r2SCAN calculations in the unnamed plane-wave code supplied the band gap and effective electron mass of the 11 crystals that contain oxygen in the following table. Structural relaxation preceded these calculations and was done with PBEsol. Mean atomic masses were obtained from the formulae rather than computed.

| crystal | structure | band gap (eV) | mean atomic mass (u) | electron mass (mₑ) |
|---|---|---|---|---|
| Lu4Y2O9 | R3 | 4.784 | 68.1 | 0.809 |
| Ba2ZrPbO6 | I4/m | 2.697 | 66.9 | 0.376 |
| BaCaHf2O6 | Pm | 4.118 | 63.0 | 0.581 |
| LuScTa2O8 | Cm | 4.165 | 59.2 | 1.895 |
| Zn4Cd3SnO8 | Cm | 0.909 | 52.8 | 0.756 |
| Sr2MnGeO6 | P-3m1 | 2.430 | 39.9 | 2.085 |
| TiSiSn2O8 | P3m1 | 3.727 | 36.8 | 0.763 |
| SnSiO4 | C2/m | 3.348 | 35.1 | 0.568 |
| V2ZnO6 | C2 | 2.859 | 29.3 | 3.721 |
| KCuH2O2 | C2 | 2.712 | 22.8 | 0.875 |
| SiO2 | P6_222 | 6.231 | 20.0 | 0.521 |

- The band gap ranges from 0.909 eV for Zn4Cd3SnO8 to 6.231 eV for SiO2.
- As far as this table goes, the effective electron mass does not follow the band gap in any clear way.
- The 3 crystals that contain silicon have a mean band gap of 4.435 eV, the remainder one of 3.084 eV.